**Point defects in crystals that contain nitrogen: change in volume per atom and distance to the site's neighbours**

The table lists change in volume per atom and distance to the site's neighbours for 11 point defects in crystals that contain nitrogen, calculated with PBEsol in VASP 6.6.1.

```
crystal	crystal structure	defect	change in volume (%)	mean distance to neighbours (Å)
CaMgC2N4	C2/m	Na-doped, cell of 32 atoms	-0.543	2.46
Y2Sc3N5	C2/m	C-doped, cell of 30 atoms	0.737	2.36
HfTi3N4	Pmmm	6.25% P	3.823	2.34
Hf2CN	R-3m	7.14% Sn	0.722	2.30
CrWN2	Pmm2	25% Ta	0.759	2.14
Sc4GaN5	R-3m	Al-doped, cell of 40 atoms	-0.484	2.12
AlGa2N3	Immm	16.7% C	2.185	2.10
TiRuMo2N2	Imm2	10% W	0.129	2.09
TiMoN2	P-6m2	12.5% Sn	2.080	2.08
Al2GaN3	Cm	Zn-doped, cell of 36 atoms	0.296	2.00
Si3Ge3N8	P-6	12.5% O	3.649	1.94
```

Of all entries, Na-doped CaMgC2N4 shows the largest distance to the site's neighbours (2.46 Å) and Si3Ge3N8 with 12.5% O the smallest (1.94 Å). Within these crystals, distance to the site's neighbours says little about change in volume per atom. C-doped Y2Sc3N5 and HfTi3N4 with 6.25% P have nearly the same distance to the site's neighbours (2.36 Å, 2.34 Å) but clearly different change in volume per atom (0.737 %, 3.823 %).